Please find below the ionisation energy, surface energy, electron affinity and mean nearest-neighbour distance of 14 films that contain boron, which I calculated with r2SCAN in VASP 6.6.1.

```
crystal          crystal structure    film  ionisation energy (eV)  surface energy (J/m²)  electron affinity (eV)  mean nearest-neighbour distance (Å)
InBP2(11-20)                  P3m1   3.6 Å                    5.43                    0.1                     4.3                                2.028
AlBSbN(11-20)                 P3m1   3.4 Å                    5.04                    0.2                     3.0                                1.719
B2Te5(100)                    I4/m  11.5 Å                    5.28                    0.2                     4.5                                2.359
Al2InBP4(11-20)               P3m1   3.8 Å                    5.32                    0.4                     3.8                                2.166
BPS4(100)                      I-4  10.6 Å                    5.76                    0.6                     3.3                                1.938
Al2BAsP2(100)                I-4m2   3.6 Å                    5.35                    0.6                     3.4                                2.102
ScBN2(001)                    C2/m  14.6 Å                    4.24                    0.7                     4.2                                1.650
GaB2As3(100)                  Imm2   5.4 Å                    5.55                    1.0                     5.3                                2.119
Al2B3As5(100)                   C2   4.1 Å                    4.73                    1.2                     4.3                                2.086
Zn2AgBO4(100)                I-42m   7.1 Å                    6.66                    1.5                     5.6                                1.700
BP(10-10)                 wurtzite  13.8 Å                    5.09                    1.6                     4.4                                1.923
AlBN2(11-20)                  P3m1   4.3 Å                    5.14                    1.6                     2.7                                1.571
BN(10-10)                 wurtzite   8.8 Å                    6.54                    2.1                     2.2                                1.497
AlB2N3(010)                     Cc  12.1 Å                    5.49                    2.4                     2.5                                1.507
```

At 2.359 Å, the mean nearest-neighbour distance of B2Te5(100) is the largest in the table. That of BN(10-10), at 1.497 Å, is the smallest. There is a general tendency for the mean nearest-neighbour distance to be smaller where the surface energy is higher.

This does not hold for GaB2As3(100) and AlBSbN(11-20). The surface energy of GaB2As3(100) is higher, at 1.0 J/m² against 0.2 J/m², but its mean nearest-neighbour distance is larger, at 2.119 Å against 1.719 Å. Likewise, Al2InBP4(11-20) has a higher surface energy than InBP2(11-20), at 0.4 J/m² against 0.1 J/m², but a larger mean nearest-neighbour distance, at 2.166 Å against 2.028 Å.